Listed here are 15 films with (001) faces that contain silver with their work function and mean nearest-neighbour distance, as calculated with PBEsol in the unnamed code.

```
crystal          crystal structure                     film  work function (eV)  mean nearest-neighbour distance (Å)
Fe2Ag3(001)                      –  10 Å, Fe at the surface                4.22                                 2.72
In5Ag2(001)                   C2/m                   14.2 Å                3.98                                 2.92
Ti2Ag3(001)                      –  10 Å, Ti at the surface                4.32                                 2.85
In3Ag2Au2(001)                   –   7 Å, Au at the surface                4.23                                 2.73
Cu4AgAs3S4(001)                  –  11 Å, Ag at the surface                4.51                                 2.24
Mg2AgHg3(001)                    –  14 Å, Ag at the surface                4.15                                 2.85
Zr2Ag(001)                  I4/mmm                   11.9 Å                3.84                                 2.96
CuAgSn(001)                 I4/mmm                   13.3 Å                4.54                                 2.69
Cu2AgSn(001)                  Cmcm                   11.0 Å                4.54                                 2.67
ZrAg(001)                   P4/nmm                   13.1 Å                4.06                                 2.86
Ag(001)                        fcc                    8.1 Å                4.34                                 2.84
InCu2Ag2Sn(001)                  –  13 Å, In at the surface                4.36                                 2.68
ZrTiAg(001)                      –  12 Å, Ti at the surface                3.99                                 2.85
AlAg8(001)                  I4/mmm                    4.1 Å                4.48                                 2.75
In3Ag2Sn2(001)                   –   7 Å, Sn at the surface                4.05                                 2.93
```

I compared the 3 crystals that contain zirconium with the remainder. Their mean work function is 3.96 eV, that of the others 4.31 eV. On the whole, the work function is smaller where the mean nearest-neighbour distance is larger. The tendency does not hold for Ag(001) and Fe2Ag3(001): with 2.84 Å the mean nearest-neighbour distance of Ag(001) is larger than the 2.72 Å of Fe2Ag3(001), while the work function of Ag(001), 4.34 eV, is larger than that of Fe2Ag3(001), 4.22 eV.